Crystals with the wurtzite structure: minimum direct gap and lattice parameter a

For 10 crystals with the wurtzite structure, the minimum direct gap and lattice parameter a were calculated with r2SCAN in the unnamed code. The values are given below.

```
crystal  minimum direct gap (eV)   a (Å)
GeTe                        1.31  5.0686
CuI                         1.72  4.2457
InP                         1.10  4.1692
GaP                         1.74  3.8421
CdO                         0.18  3.6526
BAs                         2.43  3.3656
GeC                         3.30  3.2203
GaN                         2.35  3.1830
AlN                         4.88  3.1067
BN                          8.99  2.5443
```

A tendency is seen for the lattice parameter a to be smaller in crystals whose minimum direct gap is larger. Against the tendency, the lattice parameter a of CuI is larger than that of CdO (4.2457 Å against 3.6526 Å), although CuI has the larger minimum direct gap (1.72 eV against 0.18 eV). The lattice parameter a rises step by step along BN 2.5443 Å, AlN 3.1067 Å, GaN 3.1830 Å, where only one element changes, down its group.